Calculations with PBE+U in VASP were carried out for 18 crystals of four elements, and the resulting maximum atomic spin moment, volume per atom and formation energy are tabulated below. Unlike the other columns, the mean atomic mass is obtained from the formula alone and was not calculated.

```
crystal       structure  max. spin moment of an atom (μB)  mean atomic mass (u)  volume per atom (Å³)  formation energy (eV/atom)
Ca2GdAu14Sb        P3m1                              6.92                   173                  20.6                      −0.419
Zr3MnO4F6         Fm-3m                              4.71                    36                  11.4                      −3.708
MnAg2C2O6        P2_1/c                              4.64                    36                  16.7                      −1.459
Na11Fe2Ag3O9         P3                              4.17                    33                  17.4                      −1.298
Na2Mn3AsO8         R-3m                              3.92                    30                  11.9                      −1.928
Sr8Mn3RuO16      I4/mmm                              3.56                    44                  13.8                      −2.670
CsMnAgO3           Cmcm                              3.15                    57                  16.2                      −1.340
V8Cr2O15F5         Amm2                              2.93                    28                  11.1                      −2.629
K2Cr2Sb2O7         C2/m                              2.81                    41                  19.8                      −1.890
Sr3V2CoO9         P-3m1                              2.69                    38                  12.0                      −2.708
Na2Ti7Cr2O19       C2/m                              2.21                    26                  11.8                      −3.030
Cs2Ni2O3F2         C2/m                              2.02                    52                  20.1                      −1.675
NaVSiO4            Cmcm                              1.91                    24                  11.1                      −2.739
CaV2P4O14           P-1                              1.91                    23                  12.6                      −2.845
VNiAg2F7           Imma                              1.89                    42                  14.0                      −2.270
Cs2RbV2F9      P6_3/mmc                              1.89                    45                  19.3                      −3.199
KGa3NiO6            P-1                              1.80                    37                  17.4                      −1.975
CaCoB3O7           Cmme                              0.00                    20                   8.7                      −2.694
```

A tendency can be seen in the table: where the volume per atom is larger, the mean atomic mass is usually higher too. Exceptions do occur. For K2Cr2Sb2O7, a volume per atom of 19.8 Å³ is found together with a mean atomic mass of 41 u, and for CsMnAgO3, a volume per atom of 16.2 Å³ together with a mean atomic mass of 57 u. Thus K2Cr2Sb2O7 has the larger volume per atom, but its mean atomic mass is lower. A mean volume per atom of 18.5 Å³ is obtained for the 3 crystals that contain caesium, and one of 14.0 Å³ for the rest.